**Calculated ionisation energy, electron affinity and band gap for films that contain tin**

None of the values in this table are measured. The ionisation energy, electron affinity and band gap of these 11 films that contain tin come from r2SCAN calculations carried out in the unnamed plane-wave code. The crystal structures were relaxed beforehand with a different method, PBE.

```
crystal               crystal structure              film  ionisation energy (eV)  electron affinity (eV)  band gap (eV)
Mg2Zn3SnSe3S3(10-10)               P31m            12.1 Å                    5.18                     3.3            1.9
Ge2Sn(11-20)                      P-3m1   4.3 Å, H-capped                    5.11                     3.3            1.8
Sn4PbTe4Se(110)                    I4mm             6.4 Å                    4.21                     3.5            0.7
Si3GeSn2C4(11-20)                  P3m1             3.4 Å                    4.87                     3.8            1.1
GeSn(11-20)                        R-3m   6.6 Å, H-capped                    4.85                     3.9            1.0
Ge3Sn(11-20)                        R3m  10.6 Å, H-capped                    4.57                     3.9            0.6
Ge4Sn(100)                         C2/m  12.1 Å, H-capped                    4.59                     4.0            0.6
GeSn2Te2Se(11-20)                  P3m1             8.7 Å                    4.89                     4.0            0.9
CdSnTe3(11-20)                      R3m             8.9 Å                    5.00                     4.0            1.0
HgSnCO(11-20)                       R3m            14.5 Å                    5.47                     5.1            0.3
Cs2SnI6(111)                      Fm-3m            13.9 Å                    6.00                     5.3            0.7
```

The 3 crystals that contain selenium have a mean electron affinity of 3.6 eV. For the others the mean is 4.2 eV. In most cases, going to a crystal with a larger electron affinity brings a smaller band gap. CdSnTe3(11-20) and Sn4PbTe4Se(110) run against this: CdSnTe3(11-20) has the larger electron affinity (4.0 eV against 3.5 eV), yet its band gap is larger (1.0 eV against 0.7 eV).